**Effective hole mass, mean nearest-neighbour distance, Young's modulus and effective electron mass for a set of crystals of four elements**

All values in the table below are results of calculations with PBE in CP2K 2026.2. They give the effective hole mass, mean nearest-neighbour distance, Young's modulus and effective electron mass of 13 crystals of four elements.

```
crystal	structure	hole mass (mₑ)	mean nearest-neighbour distance (Å)	Young's modulus (GPa)	electron mass (mₑ)
AlBPN	P3m1	0.400	1.7798	285.05	0.3
CsPbICl2	P4/mmm	0.182	3.1970	22.18	0.2
TiZn2GeO6	R3	2.824	1.9151	214.03	1.4
GaBPN	P3m1	0.385	1.7898	283.30	0.2
AlGaB2P4	P-42m	0.290	2.1262	191.46	0.3
Mg4TeSe2S	I-42m	0.553	2.5714	42.85	0.2
CsLiTeO4	I-4	2.881	2.0812	29.15	0.9
Lu2InSbO6	R3	2.449	2.2035	136.02	1.4
Cs2SrPbF6	Fm-3m	1.161	2.6366	47.51	1.0
Al6SbAs3P2	P31m	0.310	2.4514	99.57	0.2
CsPbI2Cl	P4/mmm	0.159	3.3052	20.25	0.2
Ba2TiPbO6	Fm-3m	1.242	2.2100	197.99	0.3
ZnHgSiSe4	I-4	0.837	2.3987	45.32	0.2
```

With respect to the Young's modulus, the extremes are AlBPN at 285.05 GPa and CsPbI2Cl at 20.25 GPa. Crystals with a higher Young's modulus tend to have a smaller mean nearest-neighbour distance. The tendency does not hold for Al6SbAs3P2 and CsLiTeO4. With a Young's modulus of 99.57 GPa, Al6SbAs3P2 exceeds CsLiTeO4 (29.15 GPa), but the mean nearest-neighbour distance of Al6SbAs3P2, 2.4514 Å, is larger than that of CsLiTeO4, 2.0812 Å.